**Calculated band gaps of crystals that contain antimony**

This table gives the band gaps of 15 crystals that contain antimony, as obtained from HSE06 calculations carried out in VASP. The crystal structures used here had been relaxed beforehand with PBEsol. The mean atomic mass in the table is not a result of the calculations. It follows directly from the chemical formula.

| crystal | mean atomic mass (u) | band gap (eV) |
|---|---|---|
| NbPb2SbTe6 (P-3m1) | 139 | 0.00 |
| CsCdSb (P4/nmm) | 122 | 0.00 |
| BiSbSe3 (Cc) | 114 | 0.65 |
| RbCdSb (P4/nmm) | 107 | 0.21 |
| Ge4Bi3SbSe10 (Pm) | 102 | 0.54 |
| Y4Sb3P (Pm-3m) | 94 | 0.00 |
| Sr3SbN (Pm-3m) | 80 | 0.93 |
| Ca4BiSbO (I4mm) | 72 | 1.51 |
| Al3Sb2As (P3m1) | 67 | 1.16 |
| Al2SbAs (P3m1) | 63 | 1.01 |
| PbSbAsO6 (P312) | 56 | 3.18 |
| Be3Sb2 (P-3m1) | 54 | 0.00 |
| Al2SbAsP2 (P3m1) | 52 | 0.00 |
| Al2SbP (Pmm2) | 52 | 0.86 |
| CoNiSb2O6 (P4mm) | 46 | 0.00 |

For the 3 crystals that contain oxygen, the mean band gap comes to 1.56 eV. The other crystals give a mean of 0.45 eV. We find no clear connection between the mean atomic mass and the band gap for these crystals.

Calculations of this kind do not show whether all of these crystals can be made, and some of them exist only on paper.